This entry recorded the work function, mean nearest-neighbour distance, band gap and density of states near the Fermi level of 10 films with (11-20) faces that contain bismuth. All values were calculated at the PBEsol level with GPAW.

```
crystal,crystal structure,film,work function (eV),mean nearest-neighbour distance (Å),band gap (eV),DOS within 0.2 eV of the Fermi level (states/eV per atom)
SrZrBi2(11-20),R-3m,6.5 Å,3.613,3.03,0.000,0.9
Mn2BiAs(11-20),P-6m2,3.8 Å,4.379,2.47,0.000,0.8
Ni2BiAs(11-20),P-6m2,7.6 Å,4.590,2.41,0.000,0.6
GaCu2Bi(11-20),P-6m2,8.1 Å,4.516,2.54,0.000,0.5
SnBi(11-20),–,"9 Å, Sn at the surface",4.305,3.05,0.000,0.5
MgBi(11-20),WC type,5.5 Å,3.077,3.01,0.000,0.5
CuAuSnBi(11-20),P3m1,4.4 Å,4.392,2.58,0.000,0.5
In2Bi(11-20),P-6m2,5.4 Å,4.018,3.17,0.000,0.5
Bi(11-20),R-3m,18.1 Å,4.143,3.00,0.000,0.4
Ga2BiAs(11-20),R3m,6.4 Å,4.593,2.54,0.000,0.1
```

The mean nearest-neighbour distance ranged from 2.41 Å for Ni2BiAs(11-20) to 3.17 Å for In2Bi(11-20). The table showed a tendency for crystals of larger work function to have a smaller mean nearest-neighbour distance. Compared with MgBi(11-20), SnBi(11-20) had a larger work function, 4.305 eV against 3.077 eV, but a larger mean nearest-neighbour distance, 3.05 Å against 3.01 Å, contrary to the tendency.